This table gathers calculated density of states near the Fermi level and surface energy for 15 films that contain zinc. The calculations were done in Quantum ESPRESSO 7.5 with PBE.

| crystal | crystal structure | film | DOS within 0.2 eV of the Fermi level (states/eV per atom) | surface energy (J/m²) |
|---|---|---|---|---|
| MnZn3(111) | Cu3Au type | 6.6 Å | 0.56 | 1.035 |
| ZrNbZn2(010) | Amm2 | 9.5 Å | 1.05 | 1.542 |
| ScZn2(001) | I4_1/amd | 11.8 Å | 0.77 | 0.897 |
| ZnSnN2(11-20) | P-6m2 | 5.5 Å | 0.32 | 0.875 |
| MnZnTe2(10-10) | P-3m1 | 7.1 Å | 0.40 | 0.207 |
| ZnCo(10-10) | P6/mmm | 15.5 Å | 0.80 | 1.293 |
| MnZn(110) | CsCl type | 8.5 Å | 0.92 | 1.494 |
| Ca2ZnPt(010) | Amm2 | 6.3 Å | 0.46 | 0.739 |
| Hf4ZnSi(100) | I422 | 6.6 Å | 1.06 | 2.197 |
| Zn2NiCu(110) | P4/mmm | 3.8 Å | 0.44 | 1.311 |
| Mn2ZnAl(110) | P4/mmm | 3.9 Å | 0.90 | 1.679 |
| Mg4ZnPd(100) | C2/m | 5.0 Å | 0.50 | 0.708 |
| ZnCu2PbS4(100) | I-4 | 11.1 Å | 0.51 | 0.473 |
| ZnNi(110) | P4/mmm | 3.8 Å | 0.56 | 1.516 |
| ZnPd(101) | P4/mmm | 4.4 Å | 0.32 | 1.117 |

The density of states near the Fermi level and the surface energy mostly rise together here. The tendency does not hold everywhere. Compare ZnCu2PbS4(100) and ZnPd(101): the density of states near the Fermi level is 0.51 states/eV per atom for ZnCu2PbS4(100) and 0.32 states/eV per atom for ZnPd(101), while the surface energy is 0.473 J/m² for ZnCu2PbS4(100) and 1.117 J/m² for ZnPd(101), so the surface energy of ZnCu2PbS4(100) is lower.